Mean nearest-neighbour distance and net spin moment per atom calculated for crystals that contain nitrogen

PBEsol calculations with VASP were performed for 12 crystals that contain nitrogen, and the resulting mean nearest-neighbour distance and net spin moment per atom are given in the table.

| crystal | structure | mean nearest-neighbour distance (Å) | net moment per atom (μB) |
|---|---|---|---|
| NbCrCN | P4/mmm | 2.09 | 0.00 |
| FeCN2 | P-6m2 | 1.45 | 0.00 |
| Sc5NiN6 | P-3m1 | 2.18 | 0.08 |
| Ta3Nb2CrN6 | P3 | 2.06 | 0.10 |
| Ti7CrN8 | P-3m1 | 2.11 | 0.11 |
| Co3Ni3N2 | P321 | 1.85 | 0.22 |
| Co3Ni3N2 | P312 | 1.84 | 0.28 |
| Ti2CrN3 | P-3m1 | 2.07 | 0.32 |
| MnN2O6 | Pa-3 | 1.36 | 0.56 |
| KMnCuN2 | P-4m2 | 2.13 | 0.58 |
| Fe2N | Pbcn | 1.85 | 0.91 |
| GdN | WC type | 2.47 | 3.50 |

Within this table, the mean nearest-neighbour distance shows no systematic dependence on the net spin moment per atom.